For 7 crystals that contain barium, the density and volume per atom below were calculated with BLYP in VASP. Mean atomic mass comes from the formula, not from the calculations.

| crystal | structure | mean atomic mass (u) | density (g/cm³) | volume per atom (Å³) |
|---|---|---|---|---|
| BaTiO3 | P1 | 47 | 5.4 | 14.2 |
| BaTiO3 | Amm2 | 47 | 5.4 | 14.3 |
| BaTiO3 | P4mm | 47 | 5.4 | 14.3 |
| BaZrO3 | cubic perovskite | 55 | 5.9 | 15.7 |
| BaO2 | I4/mmm | 56 | 5.2 | 18.1 |
| BaS | rock salt | 85 | 4.0 | 35.4 |
| Rb3Ba | I4/mmm | 98 | 1.8 | 88.5 |

The volume per atom ranges from 14.2 Å³ for BaTiO3 (P1) to 88.5 Å³ for Rb3Ba. Volume per atom and mean atomic mass mostly rise together here. The 3 crystals that contain titanium have a mean volume per atom of 14.3 Å³, the others one of 39.4 Å³.